For 13 crystals that contain zirconium, the bulk modulus, density and shear modulus were calculated with MACE 0.3.16 at the MACE-MPA-0+D3(BJ) level. The results are given in the table.

```
crystal,bulk modulus (GPa),density (g/cm³),shear modulus (GPa)
Zr3GeO8 (C2/m),187.70,5.39,86.76
ZrPdSn (half-Heusler),129.02,8.32,47.71
Ba3Zr2TiO9 (P-3m1),157.58,6.06,91.12
Zr3Si3N8 (P-6),114.20,4.25,16.06
Ce3ZrO8 (C2/m),195.89,6.91,68.85
ZrPtS4 (P2/m),50.68,5.65,21.47
ZrSn2Se3S3 (Cm),29.82,5.07,18.20
ZrSiGePbO8 (I-4),183.09,6.75,68.59
ZrIN (Pmmn),62.11,5.41,31.97
BaZr2PbO6 (Pmm2),146.50,6.86,69.82
ZrTiP2Cl2 (Pm),25.20,3.26,12.29
ZrSiO4 (F-43m),99.83,2.12,14.62
ZrSn3S8 (P2/m),45.50,4.39,25.34
```

- A tendency is observed for the density to be higher where the shear modulus is higher.
- Zr3GeO8 goes against this: its shear modulus is higher than that of ZrPdSn (86.76 GPa against 47.71 GPa), yet its density is lower (5.39 g/cm³ against 8.32 g/cm³).
- The density ranges from 2.12 g/cm³ for ZrSiO4 to 8.32 g/cm³ for ZrPdSn.